# Results for crystals that contain germanium: volume per atom, longitudinal speed of sound, density and shear modulus

For 10 crystals that contain germanium, the volume per atom, longitudinal speed of sound, density and shear modulus were calculated with MACE-MPA-0 using MACE 0.3.16, and the results are given below. These calculations do not show whether all of these crystals can be made, and some exist only on paper.

| crystal | structure | volume per atom (Å³) | longitudinal speed of sound (km/s) | density (g/cm³) | shear modulus (GPa) |
|---|---|---|---|---|---|
| Ge2BiSb3Te8 | Pm | 30.9 | 2.780 | 6.685 | 9.5 |
| SiGeSO3 | P1 | 17.5 | 4.666 | 2.851 | 23.9 |
| RuWGe2 | Heusler | 14.7 | 4.763 | 12.153 | 40.7 |
| LiNi3Cu3Ge | Amm2 | 11.7 | 4.804 | 7.917 | 42.4 |
| Ni2PdRuGe4 | Pm | 14.9 | 4.728 | 8.592 | 48.5 |
| Mn5NiGeSn | Amm2 | 13.3 | 4.245 | 8.174 | 52.6 |
| MnCd2Re5Ge4 | Cmmm | 18.0 | 4.272 | 11.519 | 56.0 |
| SiGe2C3 | Cm | 12.1 | 6.885 | 4.793 | 65.4 |
| GaRh3Ge2 | P6/mmm | 16.8 | 5.328 | 8.609 | 68.2 |
| Si7GeSnC7 | R3m | 12.3 | 8.187 | 3.972 | 82.6 |

The highest longitudinal speed of sound in the table belongs to Si7GeSnC7 (8.187 km/s), the lowest to Ge2BiSb3Te8 (2.780 km/s). Most crystals with a higher longitudinal speed of sound also show a higher shear modulus, although the pattern is not strict. Compare RuWGe2 and Mn5NiGeSn: the longitudinal speed of sound is 4.763 km/s for RuWGe2 and 4.245 km/s for Mn5NiGeSn, yet the shear modulus of RuWGe2, 40.7 GPa, is lower than that of Mn5NiGeSn, 52.6 GPa. For the 3 crystals that contain silicon, the mean longitudinal speed of sound comes to 6.579 km/s. The remaining crystals average 4.417 km/s.